I calculated the formation energy, effective hole mass and band gap of 7 crystals of space group Imm2 that contain nitrogen with PBE, using SIESTA, and put the results in the table below. Band gaps calculated with PBE are usually smaller than measured ones.

| crystal | formation energy (eV/atom) | hole mass (mₑ) | band gap (eV) |
|---|---|---|---|
| Y2Sc3Ga2N7 | -1.4351 | 0.42 | 0.76 |
| TiSnP2N6 | -0.4776 | 0.86 | 0.56 |
| YScInN3 | -1.2735 | 0.64 | 1.15 |
| Hf3Si3N8 | -1.2348 | 0.66 | 1.22 |
| Zr3Si3N8 | -1.1887 | 0.65 | 0.90 |
| Y2Sc3In2N7 | -1.3812 | 0.45 | 0.95 |
| Y2Sc3Al2N7 | -1.7170 | 0.38 | 0.44 |

TiSnP2N6 has the largest effective hole mass in the table at 0.86 mₑ, and Y2Sc3Al2N7 has the smallest effective hole mass at 0.38 mₑ. The formation energy and the effective hole mass follow each other fairly well: a higher formation energy mostly means a larger effective hole mass, with some exceptions. I'd point to Zr3Si3N8 and Hf3Si3N8 as one exception. The formation energy is -1.1887 eV/atom for Zr3Si3N8 and -1.2348 eV/atom for Hf3Si3N8, while the effective hole mass is 0.65 mₑ for Zr3Si3N8 and 0.66 mₑ for Hf3Si3N8, so the effective hole mass of Zr3Si3N8 is smaller despite its higher formation energy. The effective hole mass climbs steadily along Y2Sc3Al2N7 0.38 mₑ, Y2Sc3Ga2N7 0.42 mₑ, Y2Sc3In2N7 0.45 mₑ, where the only change is one element moving down the group. The 4 crystals that contain yttrium have a mean effective hole mass of 0.47 mₑ, the others one of 0.72 mₑ.